All 9 crystals that contain tellurium in the table were run through ABINIT 10.8.3 with PBE to obtain their density and mean nearest-neighbour distance.

```
crystal	structure	density (g/cm³)	mean nearest-neighbour distance (Å)
GeSb2Te2Se2	I-4m2	5.954	2.902
Cd2TeS	R3m	5.159	2.644
Hg2TeS	R3m	7.342	2.661
RuTe2	Pa-3	8.665	2.685
HgCdTe2	P3m1	6.447	2.873
SnPbTe2	R-3m	7.057	3.229
Hg2TeSe	R3m	7.462	2.753
Zn2TeS	R3m	4.867	2.442
MgZnTe2	P-4m2	4.473	2.725
```

At the top of the range sits RuTe2, with a density of 8.665 g/cm³. MgZnTe2 is at the bottom with 4.473 g/cm³. Plotted against each other, mean nearest-neighbour distance and density scatter without a clear trend in this set. Hg2TeSe and MgZnTe2 have nearly the same mean nearest-neighbour distance (2.753 Å and 2.725 Å), but their density differs clearly: 7.462 g/cm³ against 4.473 g/cm³. Volumes from PBE tend to be slightly larger than measured ones, which makes the densities slightly too low.